Calculated maximum atomic spin moment and maximum gap near the Fermi level for point defects in crystals that contain germanium

The table lists maximum atomic spin moment and maximum gap near the Fermi level for 13 point defects in crystals that contain germanium. All values were calculated with LDA in VASP. The geometries come from an earlier relaxation with PBEsol.

```
crystal     crystal structure                                                                      defect  max. spin moment of an atom (μB)  max. gap near the Fermi level (eV)
TlAgGeF6                F-43m                                                   V-doped, cell of 36 atoms                             0.930                                 1.5
Zr3GeO8                 I-42m                                                  Nb-doped, cell of 24 atoms                             0.817                                 3.1
Si3GeO8                    C2                                  Si vacancy (site 2 of 2), cell of 23 atoms                             0.788                                 2.8
GeO2                 P4_2/mnm                                                   N-doped, cell of 24 atoms                             0.534                                 0.9
SiGeO4                   Cmmm                              6.25% N, +1% biaxial strain in the (001) plane                             0.531                                 2.0
ZrGePb2O6                I4mm                                                                     8.33% N                             0.465                                 1.6
ZrSi3Ge2N8                 Pm                                   N vacancy (site 1 of 8), cell of 41 atoms                             0.239                                 1.0
MgZnGe2O6                  R3                                                   B-doped, cell of 40 atoms                             0.191                                 2.7
Si2GeO6                    C2                                                  Ga-doped, cell of 36 atoms                             0.151                                 4.3
Si3Ge3N8                   P3                                   N vacancy (site 3 of 8), cell of 27 atoms                             0.099                                 2.2
Ge3N4                   I-43d                                            F interstitial, cell of 29 atoms                             0.087                                 1.6
TiPtGe                  I-4m2  Ge interstitial, +0.8% biaxial strain in the (001) plane, cell of 25 atoms                             0.001                                 0.4
Hf2SiGeO8                 I-4                                  Hf vacancy (site 2 of 2), cell of 23 atoms                             0.000                                 4.5
```

No crystal in the table exceeds V-doped TlAgGeF6 in maximum atomic spin moment, at 0.930 μB. None falls below the Hf vacancy in Hf2SiGeO8, at 0.000 μB. The maximum gap near the Fermi level does not follow the maximum atomic spin moment in any clear way. The 3 crystals that contain nitrogen have a mean maximum atomic spin moment of 0.142 μB. The others average 0.441 μB.